Using PET-MAD-S 1.6+D3(BJ) as implemented in UPET, we computed the bulk modulus, transverse speed of sound, formation energy and mean nearest-neighbour distance of 7 crystals that contain selenium. The table below summarizes these values.

```
crystal,structure,bulk modulus (GPa),transverse speed of sound (km/s),formation energy (eV/atom),mean nearest-neighbour distance (Å)
NaAgSe,P4/nmm,41,1.6,-0.6656,2.800
Zn5Te3Se2,R3m,54,2.2,-0.6577,2.524
Zn2GeSe2S2,Fmm2,46,2.4,-0.7114,2.296
AlCuSeS,Cc,78,2.7,-0.8774,2.292
Zn3Te2Se,I-4m2,53,2.2,-0.6462,2.547
Na8SeS3,Pm-3m,29,3.0,-1.3406,2.810
InAgTeSe,I2_12_12_1,46,1.5,-0.4137,2.666
```

There is a broad tendency for the formation energy to be lower in crystals whose transverse speed of sound is higher. An exception is Zn3Te2Se: its transverse speed of sound is higher than that of NaAgSe (2.2 km/s against 1.6 km/s), yet its formation energy is higher (-0.6462 eV/atom against -0.6656 eV/atom). Among these crystals, InAgTeSe has the highest formation energy at -0.4137 eV/atom, while Na8SeS3 has the lowest at -1.3406 eV/atom. Averaged over the 3 crystals that contain sulfur, the formation energy is -0.9765 eV/atom, compared with -0.5958 eV/atom for the remaining ones.